For 12 crystals that contain rhodium, the density and mean nearest-neighbour distance were calculated with PET-OMat-S, using UPET. The results are gathered in the table below. Unlike the other columns, the mean atomic mass does not come from the calculations but from the formula of each crystal.

| crystal | structure | density (g/cm³) | mean nearest-neighbour distance (Å) | mean atomic mass (u) |
|---|---|---|---|---|
| Al4CoNi2Rh | Fmm2 | 6.494 | 2.50 | 48.4 |
| Ti2GaRh | Pmmm | 7.276 | 2.74 | 67.1 |
| AlRh | R-3m | 7.572 | 2.59 | 64.9 |
| RhSi | P2_13 | 8.289 | 2.50 | 65.5 |
| In2Rh | P4/mmm | 8.455 | 2.77 | 110.8 |
| MnRh | CsCl type | 9.427 | 2.62 | 78.9 |
| Co3Rh | Cu3Au type | 9.779 | 2.56 | 69.9 |
| Ni5RhMo2 | Amm2 | 9.939 | 2.54 | 73.5 |
| LaRh3 | R-3m | 10.096 | 2.77 | 111.9 |
| HfRhGe | P-62m | 11.807 | 2.63 | 118.0 |
| RhW | P4/mmm | 15.930 | 2.76 | 143.4 |
| PtRh | P4/mmm | 16.728 | 2.75 | 149.0 |

If we compare the mean atomic mass with the mean nearest-neighbour distance, we see a general tendency for a higher mean atomic mass to come with a larger mean nearest-neighbour distance. The tendency is not without exceptions. Compare PtRh with In2Rh: the mean atomic mass of PtRh, 149.0 u, is higher than the 110.8 u of In2Rh, and yet the mean nearest-neighbour distance of PtRh, 2.75 Å, is smaller than that of In2Rh, 2.77 Å.